### Table of calculated formation energy, density of states near the Fermi level, volume per atom and Fermi velocity: crystals of two elements

The table reports formation energy, density of states near the Fermi level, volume per atom and Fermi velocity for 13 crystals of two elements. These values were not measured but calculated, with vdW-DF in SIESTA.

| crystal | formation energy (eV/atom) | DOS within 0.2 eV of the Fermi level (states/eV per atom) | volume per atom (Å³) | mean Fermi velocity (×10⁵ m/s) |
|---|---|---|---|---|
| LaAu (Cmcm) | -0.8628 | 0.822 | 29.22 | 4.2 |
| SrMg3 (Fm-3m) | -0.0619 | 0.679 | 29.00 | 5.5 |
| LaMg3 (Fm-3m) | -0.1269 | 0.518 | 27.08 | 5.5 |
| CaMg3 (Fm-3m) | -0.0759 | 0.592 | 26.43 | 6.5 |
| YMg3 (Fm-3m) | -0.0851 | 0.472 | 24.92 | 6.2 |
| FeSe (rock salt) | 0.1759 | 2.486 | 19.09 | 1.4 |
| TaNb (P2_1/m) | -0.0003 | 1.458 | 18.70 | 4.0 |
| NbW (Cmme) | -0.0402 | 0.670 | 17.48 | 5.9 |
| NbRe (Cmme) | -0.0225 | 0.869 | 16.88 | 4.8 |
| ZrN (rock salt) | -1.9567 | 0.352 | 12.53 | 9.8 |
| WN (wurtzite) | -0.2832 | 0.718 | 12.23 | 3.8 |
| HfN (rock salt) | -1.8921 | 0.321 | 12.11 | 10.5 |
| TaN (NiAs type) | -1.2303 | 0.167 | 11.09 | 3.7 |

The formation energy is highest for FeSe (0.1759 eV/atom) and lowest for ZrN (-1.9567 eV/atom). A broad positive relation between density of states near the Fermi level and formation energy is seen: the crystals with a higher density of states near the Fermi level mostly show a higher formation energy. An exception to this tendency is provided by LaAu and CaMg3: LaAu has the higher density of states near the Fermi level of the two (0.822 states/eV per atom against 0.592 states/eV per atom), yet its formation energy (-0.8628 eV/atom) is lower than that of CaMg3 (-0.0759 eV/atom). The 4 crystals that contain nitrogen have a mean formation energy of -1.3406 eV/atom, compared with -0.1222 eV/atom for the remaining crystals.